Substitution energy and change in volume per atom for a set of oxygen-doped crystals

The calculations used LDA in Quantum ESPRESSO and cover 7 oxygen-doped crystals. For each, the table gives the substitution energy and change in volume per atom.

```json
[
  {"crystal": "Ag2F", "crystal structure": "CdI2 type", "defect": "O-doped, cell of 27 atoms", "substitution energy (eV)": 1.763, "change in volume (%)": -0.497},
  {"crystal": "YSc2N3", "crystal structure": "I4/mmm", "defect": "O-doped, cell of 30 atoms", "substitution energy (eV)": -3.327, "change in volume (%)": -0.378},
  {"crystal": "KWN2F", "crystal structure": "P4/mmm", "defect": "O-doped, cell of 30 atoms", "substitution energy (eV)": -0.878, "change in volume (%)": -0.231},
  {"crystal": "Ta2CN", "crystal structure": "Pmma", "defect": "O-doped, cell of 32 atoms", "substitution energy (eV)": -1.352, "change in volume (%)": -0.094},
  {"crystal": "ScAlInN3", "crystal structure": "P3m1", "defect": "O-doped, cell of 24 atoms", "substitution energy (eV)": -1.967, "change in volume (%)": -0.018},
  {"crystal": "BaCaCl2F2", "crystal structure": "P4mm", "defect": "O-doped, cell of 24 atoms", "substitution energy (eV)": 3.897, "change in volume (%)": 0.092},
  {"crystal": "GaInN2", "crystal structure": "P3m1", "defect": "O-doped, +0.75% biaxial strain in the (0001) plane, cell of 36 atoms", "substitution energy (eV)": -2.102, "change in volume (%)": 0.481}
]
```

The largest change in volume per atom in the table belongs to O-doped GaInN2, at 0.481 %, and the smallest change in volume per atom to O-doped Ag2F, at -0.497 %. No consistent trend connects the change in volume per atom with the substitution energy in this table. Each defect is neutral. The reported energies correspond to exchange of atoms with the pure elements.